The formation energies in this table belong to 10 crystals that contain selenium and result from calculations with PET-OMat-S+D3(BJ) in UPET. The mean atomic mass is not a result of the calculations. It follows directly from the formula.

| crystal | structure | mean atomic mass (u) | formation energy (eV/atom) |
|---|---|---|---|
| Ga8Te4SeS3 | P3m1 | 77.7 | −0.437 |
| As2Te2Se | R3m | 96.8 | −0.044 |
| Bi6Sb2Te10SeS | P1 | 144.2 | −0.220 |
| ScSb3Te3Se3 | R3m | 103.0 | −0.464 |
| YAlSe3 | Imma | 70.6 | −1.225 |
| Sb5As3Se12 | Pm | 89.1 | −0.194 |
| Ga2TeSe | Cm | 86.5 | −0.419 |
| GaIn2Se3 | Cm | 89.4 | −0.497 |
| Mo2Se3S | P-6m2 | 76.8 | −0.759 |
| Ga4SeS3 | P-3m1 | 56.8 | −0.673 |

Of all entries, As2Te2Se shows the highest formation energy (−0.044 eV/atom) and YAlSe3 the lowest (−1.225 eV/atom). Sort the table by formation energy, and the mean atomic mass mostly increases along with it.

Compare Sb5As3Se12 and ScSb3Te3Se3: the formation energy is −0.194 eV/atom for Sb5As3Se12 and −0.464 eV/atom for ScSb3Te3Se3, while the mean atomic mass is 89.1 u and 103.0 u. So Sb5As3Se12 has the higher formation energy but a lower mean atomic mass. The 5 crystals that contain tellurium have a mean formation energy of −0.317 eV/atom. The others average −0.670 eV/atom.

The results do not show whether all of these crystals can be made. Some are known only from calculations.